Table of calculated band gaps for crystals of space group P3m1 that contain selenium

For 10 crystals of space group P3m1 that contain selenium, the band gaps were calculated with PBE. The calculations were performed with Quantum ESPRESSO, and the results are collected in the table. Structural relaxation was carried out with PBEsol before the calculations reported here. The mean atomic mass is not a calculated quantity. It follows directly from the chemical formula.

```
crystal	band gap (eV)	mean atomic mass (u)
Zn8SeS7	1.66	51.7
Cd6SeS5	0.83	76.1
Zn2TeSe	0.56	84.3
ZnCdTeSe	0.00	96.1
MgZnCd4Te4Se2	0.57	100.6
Cd3TeSe2	0.16	103.8
ZnCd2Te2Se	0.44	104.1
ZnPbSe2	0.57	107.6
TiPtTe2Se2	0.00	109.3
Cd2HgSe3	0.00	110.4
```

When the crystals are divided according to whether they contain tellurium, the mean band gap is 0.29 eV for the 6 that do and 0.76 eV for those that do not. The mean atomic masses and band gaps in the table are broadly anticorrelated: crystals with a higher mean atomic mass mostly show a smaller band gap. This trend is not followed by ZnPbSe2 and ZnCdTeSe. For ZnPbSe2, the mean atomic mass is 107.6 u and the band gap is 0.57 eV, while for ZnCdTeSe they are 96.1 u and 0.00 eV. Thus the mean atomic mass of ZnPbSe2 is higher, but its band gap is larger.